### Formation energy, density and lattice parameter a, computed for crystals of space group Imm2 that contain sulfur

Values of formation energy, density and lattice parameter a for 8 crystals of space group Imm2 that contain sulfur are given below. They were computed with CP2K 2026.2 using LDA. The column for mean atomic mass is computed from the formula alone.

| crystal | formation energy (eV/atom) | density (g/cm³) | mean atomic mass (u) | a (Å) |
|---|---|---|---|---|
| Hg5Te4S | -0.158 | 8.1 | 155 | 4.4967 |
| Pb5Te2Se2S | -0.444 | 8.6 | 148 | 4.3138 |
| Cd5Te4S | -0.414 | 5.8 | 110 | 4.4751 |
| Sn5Te2Se2S | -0.312 | 6.3 | 104 | 4.2321 |
| Cd5TeSeS3 | -0.563 | 5.4 | 86 | 4.2455 |
| Ge2SnSeS2 | -0.326 | 5.3 | 68 | 3.8554 |
| Zn5TeSeS3 | -0.752 | 5.0 | 63 | 3.9088 |
| Mg5TeSeS3 | -1.230 | 2.8 | 42 | 4.1611 |

The highest formation energy in the table is that of Hg5Te4S (-0.158 eV/atom), the lowest that of Mg5TeSeS3 (-1.230 eV/atom). A higher formation energy mostly goes with a higher mean atomic mass. One exception: formation energy is -0.312 eV/atom for Sn5Te2Se2S and -0.444 eV/atom for Pb5Te2Se2S, while mean atomic mass is 104 u for Sn5Te2Se2S and 148 u for Pb5Te2Se2S, so the mean atomic mass of Sn5Te2Se2S is lower despite its higher formation energy. Densities from LDA are usually slightly too high, because its volumes are slightly smaller than measured. Some of these crystals exist only on paper. Calculations of this kind cannot show which of them can be made.